### A table of distance to the site's neighbours and maximum atomic spin moment for cadmium-doped crystals

Here we look at 12 cadmium-doped crystals. For each one, the table gives the distance to the site's neighbours and maximum atomic spin moment as calculated with PBEsol using the unnamed plane-wave code.

| crystal | crystal structure | defect | mean distance to neighbours (Å) | max. spin moment of an atom (μB) |
|---|---|---|---|---|
| GaInF6 | R-3 | Cd-doped, cell of 32 atoms | 2.149 | 0.16 |
| MgAl2O4 | Cmcm | Cd-doped, cell of 70 atoms | 2.153 | 0.24 |
| ScAl2GaN4 | Pm | Cd-doped, cell of 32 atoms | 2.170 | 0.12 |
| Ga3AlN4 | P3m1 | Cd-doped, +3% biaxial strain in the (0001) plane, cell of 32 atoms | 2.175 | 0.14 |
| YGaO3 | P6_3cm | Cd-doped, cell of 30 atoms | 2.175 | 0.17 |
| PaNa3F8 | I4/mmm | Cd-doped, cell of 24 atoms | 2.332 | 0.40 |
| Ga2S3 | P6_1 | Cd-doped, cell of 30 atoms | 2.509 | 0.34 |
| AlFe | CsCl type | Cd-doped, cell of 32 atoms | 2.530 | 0.87 |
| MnCuSb | I-4m2 | Cd-doped, cell of 24 atoms | 2.602 | 3.76 |
| GaFe3 | Cu3Au type | Cd-doped, cell of 32 atoms | 2.611 | 2.38 |
| TaAlCo2 | Heusler | Cd-doped, cell of 32 atoms | 2.632 | 0.95 |
| MnGaCu2Te4 | I-4 | Cd-doped, cell of 32 atoms | 2.780 | 3.68 |

Among these crystals, Cd-doped MnGaCu2Te4 has the largest distance to the site's neighbours (2.780 Å). The smallest value, 2.149 Å, is found for Cd-doped GaInF6. Next, compare distance to the site's neighbours and maximum atomic spin moment. In this table, a larger distance to the site's neighbours usually goes along with a larger maximum atomic spin moment. Looking closely, Cd-doped Ga3AlN4 and Cd-doped MgAl2O4 do not fit the pattern. The distance to the site's neighbours is 2.175 Å for Cd-doped Ga3AlN4 and 2.153 Å for Cd-doped MgAl2O4, while the maximum atomic spin moment is 0.14 μB for Cd-doped Ga3AlN4 and 0.24 μB for Cd-doped MgAl2O4, so the maximum atomic spin moment of Cd-doped Ga3AlN4 is smaller.